Calculated mean nearest-neighbour distance and minimum direct gap of crystals of space group I-4m2

Listed here are 16 crystals of space group I-4m2 together with their mean nearest-neighbour distance and minimum direct gap, each obtained from an MS2 calculation in VASP.

| crystal | mean nearest-neighbour distance (Å) | minimum direct gap (eV) |
|---|---|---|
| Cd3Hg2Te5 | 2.8178 | 0.28 |
| Cd3Hg2Se5 | 2.6565 | 0.15 |
| AlIn2As3 | 2.5530 | 0.73 |
| Cd3Hg2S5 | 2.5527 | 0.61 |
| Si3Ge5Sn2 | 2.4673 | 0.42 |
| AlGa2As3 | 2.4516 | 1.37 |
| SiGe4 | 2.4343 | 0.66 |
| Y2ScInN4 | 2.3227 | 1.10 |
| Y2GaInN4 | 2.1767 | 1.90 |
| Y2AlInN4 | 2.1598 | 1.97 |
| HfGeO4 | 1.9355 | 3.61 |
| GeSnO4 | 1.9318 | 2.18 |
| HfSi2SnO8 | 1.7060 | 3.46 |
| HfTiSi2O8 | 1.6943 | 3.10 |
| HfSi2GeO8 | 1.6928 | 1.93 |
| AlB2N3 | 1.6445 | 4.02 |

Cd3Hg2Te5 shows the largest mean nearest-neighbour distance in the table (2.8178 Å), while the smallest belongs to AlB2N3 (1.6445 Å). In general, the mean nearest-neighbour distance tends to be smaller where the minimum direct gap is larger, though not in every case.

HfGeO4 goes against this trend. Its minimum direct gap is larger than that of HfSi2GeO8, 3.61 eV against 1.93 eV. Yet its mean nearest-neighbour distance is larger, 1.9355 Å against 1.6928 Å. A further case of this kind is AlIn2As3 compared with Si3Ge5Sn2. Although AlIn2As3 has the larger minimum direct gap of the two, at 0.73 eV against 0.42 eV, its mean nearest-neighbour distance is larger, at 2.5530 Å against 2.4673 Å. For Cd3Hg2S5 2.5527 Å, Cd3Hg2Se5 2.6565 Å, Cd3Hg2Te5 2.8178 Å, where a single element moves down its group, the mean nearest-neighbour distance rises from each crystal to the next. Y2GaInN4 and HfSi2GeO8 differ little in minimum direct gap (1.90 eV and 1.93 eV) but clearly in mean nearest-neighbour distance (2.1767 Å and 1.6928 Å).